# Calculated density and mean nearest-neighbour distance of crystals of space group C2/c

The table covers 16 crystals of space group C2/c. Its columns give the density and mean nearest-neighbour distance, as calculated with PET-OMat-S in UPET.

```
crystal     density (g/cm³)  mean nearest-neighbour distance (Å)
CoH2SeO5               3.62                                1.493
Ag2CO3                 5.20                                1.569
V2O5                   4.05                                1.740
LiInW2O8               7.04                                1.924
Mg3Al2N4               3.05                                1.985
Li3Ni2SbO6             4.99                                2.006
Li6Hf2O7               5.44                                2.008
YAl2N3                 4.69                                2.046
ScAlInN3               5.72                                2.138
YScAlN3                4.78                                2.146
Ce3ZrO8                6.66                                2.195
Na3BS3                 1.97                                2.257
Li5GeP3                2.21                                2.448
NaLiSi2                1.40                                2.512
NaSi                   1.76                                2.689
ZrSiGe                 6.05                                2.703
```

No clear link between the density and the mean nearest-neighbour distance appears in these data. The mean nearest-neighbour distance of ZrSiGe is 2.703 Å. This is the largest value in the table. The mean nearest-neighbour distance of CoH2SeO5 is the smallest, at 1.493 Å.